### Point defects in crystals that contain oxygen: calculated distance to the site's neighbours and change in volume per atom

The table below lists the distance to the site's neighbours and change in volume per atom of 18 point defects in crystals that contain oxygen, calculated with r2SCAN in VASP.

```
crystal,crystal structure,defect,mean distance to neighbours (Å),change in volume (%)
ScAlO3,Pnma,4.17% As,2.385,5.279
TaAlO4,Pbcn,6.25% Cl,2.376,4.450
KLaO2,R-3m,"Y-doped, cell of 28 atoms",2.334,-1.959
Sc2Si2O7,C2/m,25% Pb,2.325,4.017
TaIrO4,Pmn2_1,25% Sb,2.232,2.625
AlIn3O6,R3,16.7% Ge,2.088,-1.655
NaScSe2O6,Pnma,"Hf-doped, cell of 40 atoms",2.081,-0.653
CaZn3O4,Amm2,6.25% N,2.076,0.620
Ba2FeWO6,Fm-3m,"Ga-doped, cell of 40 atoms",2.041,-0.142
KLaTi2O6,P4/mmm,8.33% N,2.037,0.932
Ga2O3,C2/m,25% Sn,2.037,10.136
HfSnO4,P-4m2,"Ta-doped, cell of 24 atoms",2.012,-0.127
HfTiW2O8,Cmm2,6.25% H,2.008,-0.432
ScZnInO4,R3m,"Al-doped, cell of 28 atoms",1.821,-0.181
Mg3CdO4,P-4m2,"Al-doped, cell of 32 atoms",1.799,-0.423
AgSbO3,Fd-3m,"P-doped, cell of 40 atoms",1.730,-4.205
K2CaC2O6,R-3m,12.5% Al,1.677,3.270
BeO,P4_2/mnm,"B-doped, cell of 32 atoms",1.513,1.654
```

The largest change in volume per atom in the table belongs to Ga2O3 with 25% Sn (10.136 %), the smallest to P-doped AgSbO3 (-4.205 %). No clear trend connects the distance to the site's neighbours with the change in volume per atom among these crystals. Ga-doped Ba2FeWO6 and Ga2O3 with 25% Sn differ little in distance to the site's neighbours (2.041 Å and 2.037 Å) but markedly in change in volume per atom (-0.142 % and 10.136 %).